The table below lists the Debye temperature, longitudinal speed of sound, Young's modulus and density of 7 crystals that contain calcium. I calculated all values with MACE-MPA-0 in MACE.

```
crystal     structure  elastic Debye temperature (K)  longitudinal speed of sound (km/s)  Young's modulus (GPa)  density (g/cm³)
Ca2SnO4          Pbam                            505                                6.57                 155.71            4.617
Ca2MgNi3H9      P-3m1                            596                                6.53                 129.46            3.809
CaMoSnO6         P312                            420                                5.72                 111.97            4.650
Ca2MgSe3         Immm                            331                                4.98                  80.60            3.809
Ca2ZrHfS6      Pmc2_1                            297                                4.61                  66.57            4.111
K2Ca2SbAs        P4mm                            214                                3.86                  31.77            2.765
CaCu2GeTe4       Aem2                            175                                2.99                  35.97            5.268
```

In most cases, the crystal with the higher Debye temperature also has the higher longitudinal speed of sound. I note an exception in Ca2MgNi3H9 and Ca2SnO4: Ca2MgNi3H9 has the higher Debye temperature (596 K, against 505 K for Ca2SnO4), while its longitudinal speed of sound of 6.53 km/s is lower than the 6.57 km/s of Ca2SnO4. The longitudinal speed of sound ranges from 2.99 km/s for CaCu2GeTe4 up to 6.57 km/s for Ca2SnO4.